The table below lists the mean nearest-neighbour distance and density of 12 crystals that contain titanium, calculated with PET-MAD-S 1.6 in UPET. Some of these crystals exist only on paper, and calculations like these don't show which of them can actually be made.

| crystal | mean nearest-neighbour distance (Å) | density (g/cm³) |
|---|---|---|
| ZrTiO4 (I4_1/amd) | 1.850 | 4.6 |
| PbTiO3 (I4/m) | 1.913 | 6.9 |
| Ti3SiB2 (P6_3/mmc) | 2.297 | 4.1 |
| TiNbAlC (P-6m2) | 2.314 | 5.3 |
| ZrTiSiGe (P2_1/m) | 2.575 | 5.9 |
| K2TiCl6 (Fm-3m) | 2.595 | 2.4 |
| HfTi3Ge4 (Pmmm) | 2.633 | 7.7 |
| TiOs2 (P6_3/mmc) | 2.638 | 15.2 |
| Ti2NbRu4Mo (Pmmm) | 2.661 | 9.6 |
| TiNb (Pmm2) | 2.668 | 6.6 |
| TiAlW (Fmm2) | 2.678 | 9.0 |
| Ti2AuPd (Pmm2) | 2.770 | 10.3 |

Looking down the columns, the crystals with the higher density usually also have the larger mean nearest-neighbour distance. PbTiO3 and K2TiCl6 go against this. The density of PbTiO3 is higher (6.9 g/cm³ against 2.4 g/cm³), but its mean nearest-neighbour distance is smaller than that of K2TiCl6 (1.913 Å against 2.595 Å). The mean nearest-neighbour distance ranges from 1.850 Å for ZrTiO4 to 2.770 Å for Ti2AuPd.